Here you find calculated static permittivity and volume per atom for 14 crystals that contain chlorine. The method is PBE+D3(BJ), and the program is the unnamed code.

```
crystal       structure  static relative permittivity  volume per atom (Å³)
HfNCl              R-3m                          11.0                 17.00
Zr2TiSnN4Cl4       Fmm2                          28.7                 18.98
CaMg3Cl8           C2/m                           5.6                 23.54
CaMgCl4            C2/m                           5.7                 24.85
CdHgCl4            C2/m                           8.3                 25.61
Au2BrCl          I4_1md                           6.0                 26.33
HfTiCl8              P2                           6.3                 26.40
HfCl4              C2/c                           5.7                 27.48
HfCl4              P2/c                           5.6                 27.68
ZrHfCl8              P2                           5.8                 27.74
Cd3Br5Cl             Cm                           8.0                 28.52
CdCl2             P-4m2                           8.2                 28.61
LuYCl6               C2                           5.7                 29.49
La2I3Cl3           Amm2                          11.3                 31.43
```

Plot static permittivity against volume per atom for these crystals. The points show no clear pattern.